Here we compare 10 single layers by their ionisation energy and band gap. All values come from calculations with optB88-vdW in SIESTA. We use crystal structures that rev-vdW-DF2 relaxed beforehand.

| crystal | ionisation energy (eV) | band gap (eV) |
|---|---|---|
| Ge4Se3S | 4.78 | 1.34 |
| Ge2SeS | 4.82 | 1.42 |
| BAs | 5.08 | 0.94 |
| ScHO2 | 5.45 | 4.49 |
| Sb2Se3 | 5.47 | 0.92 |
| LiAgReI6 | 5.74 | 0.35 |
| BN | 6.08 | 4.69 |
| Sc2Ge2S5 | 6.23 | 1.13 |
| CrCl3 | 6.84 | 1.84 |
| SnPbCl2O2 | 7.14 | 2.07 |

The ionisation energy ranges from 4.78 eV for Ge4Se3S to 7.14 eV for SnPbCl2O2. In this table, the band gap and the ionisation energy show no clear relation. Splitting the table, we find a mean ionisation energy of 5.02 eV for the 3 crystals that contain selenium and of 6.08 eV for all others.